# Films that contain titanium: electron affinity, surface energy and minimum direct gap

All 6 films that contain titanium in the table were run with LDA in CP2K, and the columns give electron affinity, surface energy and minimum direct gap.

| crystal | crystal structure | film | electron affinity (eV) | surface energy (J/m²) | minimum direct gap (eV) |
|---|---|---|---|---|---|
| TiO2(110) | I4_1/amd | 5.3 Å | 4.67 | 1.343 | 2.82 |
| ZrTiO4(001) | P2/c | 7.7 Å | 3.98 | 1.292 | 2.37 |
| TiSiO4(100) | Cmmm | 12.6 Å | 6.79 | 1.083 | 1.10 |
| KLaTi2O6(100) | I-42m | 5.5 Å | 2.31 | 1.113 | 3.15 |
| TiSnO4(010) | Cmmm | 13.3 Å | 5.78 | 0.954 | 1.85 |
| TiSnS4(110) | Imma | 7.5 Å | 5.62 | 0.477 | 0.54 |

Of all entries, TiO2(110) shows the highest surface energy, 1.343 J/m², and TiSnS4(110) the lowest, 0.477 J/m². In general, a larger minimum direct gap comes with a higher surface energy in this table. An exception shows up with KLaTi2O6(100), whose minimum direct gap of 3.15 eV is larger than that of TiO2(110) (2.82 eV). Its surface energy, 1.113 J/m², is nonetheless lower than the 1.343 J/m² of TiO2(110).